# Elastic constant C13, Debye temperature and volume per atom of crystals of space group P3m1

We used MACE 0.3.16 with MACE-MPA-0 to calculate the elastic constant C13, Debye temperature and volume per atom of 12 crystals of space group P3m1. The table shows what came out.

| crystal | C13 (GPa) | elastic Debye temperature (K) | volume per atom (Å³) |
|---|---|---|---|
| TiTa2VC2 | 113.3 | 387 | 12.96 |
| In6As5N | 37.2 | 208 | 27.23 |
| Al4Ga2As5P | 45.4 | 347 | 23.10 |
| AlIn2Sb3 | 24.6 | 198 | 33.94 |
| Fe2NiIr | 110.1 | 326 | 12.77 |
| CeYO3 | 81.7 | 324 | 14.67 |
| Co5Ru2Si2Ge2 | 126.8 | 360 | 12.83 |
| AlGaInN3 | 74.3 | 543 | 12.58 |
| LiInS2 | 16.0 | 249 | 23.71 |
| MgCd2Co3O6 | 90.6 | 309 | 13.67 |
| TiMnAsP | 60.9 | 409 | 15.52 |
| TiTa2SiC4 | 124.9 | 399 | 12.96 |

When we compare the volume per atom with the elastic constant C13, we see that a larger volume per atom usually comes with a lower elastic constant C13. One case that goes against this is TiTa2VC2 compared with AlGaInN3. With a volume per atom of 12.96 Å³ against 12.58 Å³, TiTa2VC2 has the larger volume per atom, but its elastic constant C13 of 113.3 GPa is higher than the 74.3 GPa of AlGaInN3. Of all the crystals in the table, Co5Ru2Si2Ge2 has the highest elastic constant C13 (126.8 GPa) and LiInS2 the lowest (16.0 GPa).

One limitation is that calculations like this say nothing about whether each crystal can be made. Some are so far only on paper.